A table of maximum gap near the Fermi level and distance to the site's neighbours for point defects in crystals that contain selenium

We calculated the maximum gap near the Fermi level and distance to the site's neighbours of 13 point defects in crystals that contain selenium with GFN1-xTB, using tblite, and collected the results in the table.

\begin{tabular}{lrrrr}
\hline
crystal & crystal structure & defect & max. gap near the Fermi level (eV) & mean distance to neighbours (Å) \\
\hline
WMoSe4 & P-6m2 & Bi-doped, +2.4\% biaxial strain in the (0001) plane, cell of 24 atoms & 0.2 & 2.65 \\
WMoSe3S & P3m1 & 25\% Bi & 0.5 & 2.99 \\
ZrSeS & – & P-doped, sheet, cell of 36 atoms & 0.6 & 2.57 \\
WSeS & C2/m & As-doped, cell of 24 atoms & 0.6 & 2.52 \\
W2SeS3 & P3m1 & N-doped, cell of 24 atoms & 0.6 & 2.02 \\
ZrSe2 & – & Hf-doped, sheet, cell of 36 atoms & 0.7 & 2.73 \\
MoSe2 & P6\_3/mmc & Ta-doped, −2\% biaxial strain in the (0001) plane, cell of 24 atoms & 0.8 & 2.53 \\
PtSe2 & – & 25\% In, sheet & 0.9 & 2.66 \\
MoSeS & – & 8.33\% Cl, sheet & 1.0 & 2.69 \\
W3MoSe4S4 & P-6m2 & As-doped, cell of 36 atoms & 1.1 & 2.61 \\
W3Se2S4 & – & 25\% Sb, sheet & 1.1 & 2.72 \\
WMoSe2S2 & P-3m1 & Ta-doped, cell of 36 atoms & 1.1 & 2.49 \\
WSe2 & P6\_3/mmc & S-doped, cell of 24 atoms & 1.3 & 2.42 \\
\hline
\end{tabular}

Among these crystals, Bi-doped WMoSe4 has the smallest maximum gap near the Fermi level (0.2 eV) and S-doped WSe2 the largest (1.3 eV). Compare the distance to the site's neighbours and maximum gap near the Fermi level columns: no clear pattern links them. Compare Bi-doped WMoSe4 and PtSe2 with 25% In: the distance to the site's neighbours is almost equal (2.65 Å against 2.66 Å), while the maximum gap near the Fermi level is 0.2 eV against 0.9 eV.